# On the distance to the site's neighbours and density of states near the Fermi level of point defects in crystals that contain molybdenum

Calculations with PBE in VASP 6.6.1 provide the distance to the site's neighbours and density of states near the Fermi level of 10 point defects in crystals that contain molybdenum, which are set out in the table below.

| crystal | crystal structure | defect | mean distance to neighbours (Å) | DOS within 0.4 eV of the Fermi level (states/eV per atom) |
|---|---|---|---|---|
| WMo3Si4Ge4 | P4mm | Bi-doped, cell of 24 atoms | 2.8105 | 0.244 |
| WMoC2 | P-3m1 | 25% In | 2.3343 | 0.332 |
| Mo2Si3C5 | R3m | In-doped, cell of 40 atoms | 2.1577 | 0.345 |
| VMo3N4 | P-3m1 | Ti-doped, cell of 32 atoms | 2.1391 | 0.433 |
| WMoSiC | Pmm2 | 25% N, +0.5% biaxial strain in the (100) plane | 2.2351 | 0.442 |
| W5Mo | Cmmm | 5% Ta | 2.7715 | 0.493 |
| WMoN2 | P3m1 | 25% S, −1.6% biaxial strain in the (0001) plane | 2.5243 | 0.534 |
| W2MoN3 | P3m1 | 25% Zr | 2.1052 | 0.666 |
| Mo3B | Cmcm | O-doped, cell of 24 atoms | 2.5032 | 0.674 |
| TaMo | Cmmm | 25% Fe | 2.7733 | 0.793 |

For the crystals considered here, knowing the density of states near the Fermi level says little about the distance to the site's neighbours, as no consistent relation between them can be seen. The highest density of states near the Fermi level in the table is found for TaMo with 25% Fe, namely 0.793 states/eV per atom, and the lowest for Bi-doped WMo3Si4Ge4, namely 0.244 states/eV per atom.